## Volume per atom and density in crystals of space group I4/mmm

Listed are 11 crystals of space group I4/mmm with their volume per atom and density, as calculated with MACE-MPA-0 in MACE. The mean atomic mass is not a calculated result but follows from the chemical formula.

```
crystal   volume per atom (Å³)  density (g/cm³)  mean atomic mass (u)
VPt3                     14.96            17.65                159.05
Ni4Ir5                   13.15            16.78                132.87
AlRe2                    14.27            15.49                133.13
Mn2Au                    15.24            11.15                102.28
Cu3Pd5                   14.31            10.48                 90.34
VNi3                     11.33             8.32                 56.76
TlCu2Te2                 25.63             7.60                117.33
TlCu2Se2                 21.75             7.47                 97.88
Ti2Pd                    16.00             7.00                 67.38
TlCu2S2                  19.98             6.57                 79.12
BaMn2Sb2                 26.17             6.23                 98.15
```

The largest volume per atom, 26.17 Å³, belongs to BaMn2Sb2, the smallest, 11.33 Å³, to VNi3. Density and volume per atom tend to move in opposite directions, a higher density mostly going with a smaller volume per atom.

Although the density of VPt3 is higher than that of VNi3 (17.65 g/cm³ against 8.32 g/cm³), its volume per atom is larger (14.96 Å³ against 11.33 Å³). Although the atoms of VPt3 take up more room than those of VNi3, their mean mass of 159.05 u, against 56.76 u, is high enough to make VPt3 the denser crystal. A second deviation occurs between TlCu2Te2 and Ti2Pd, where the higher density belongs to TlCu2Te2 (7.60 g/cm³ against 7.00 g/cm³) but the volume per atom of TlCu2Te2, 25.63 Å³, is larger than that of Ti2Pd, 16.00 Å³. Heavier atoms on average, 117.33 u in TlCu2Te2 against 67.38 u in Ti2Pd, account for the higher density of TlCu2Te2, despite the larger volume per atom. For the 3 crystals that contain thallium, the mean volume per atom is 22.45 Å³, against 15.68 Å³ for the others. The series TlCu2S2 19.98 Å³, TlCu2Se2 21.75 Å³, TlCu2Te2 25.63 Å³, differing by one element down a group, shows a volume per atom rising at every step.